The table below lists the Fermi velocity and density of states near the Fermi level of 10 crystals of the CsCl type, calculated with revPBE in Elk 10.4.9. We did not relax the structures with the same method: that step was done with PBE. The mean atomic mass is listed for reference and follows from the formula, not from any calculation.

```
crystal  mean Fermi velocity (×10⁵ m/s)  mean atomic mass (u)  DOS within 0.2 eV of the Fermi level (states/eV per atom)
YHg                                3.61                 144.7                                                        1.0
YAu                                6.02                 142.9                                                        0.6
ZrRu                               6.01                  96.1                                                        0.3
GaRu                               4.62                  85.4                                                        0.9
YZn                                3.05                  77.1                                                        1.1
TiRu                               6.33                  74.5                                                        0.3
CaY                                2.33                  64.5                                                        1.7
AlRu                               5.39                  64.0                                                        0.8
YMg                                3.09                  56.6                                                        1.3
TiCu                               1.92                  55.7                                                        1.9
```

In most cases, the crystal with the higher density of states near the Fermi level has the lower Fermi velocity. Against the tendency, the Fermi velocity of YAu is higher than that of ZrRu (6.02 ×10⁵ m/s against 6.01 ×10⁵ m/s), even though YAu has the higher density of states near the Fermi level (0.6 states/eV per atom against 0.3 states/eV per atom). If we take only the 4 crystals that contain ruthenium, the mean density of states near the Fermi level is 0.6 states/eV per atom, compared with 1.3 states/eV per atom for the remaining ones.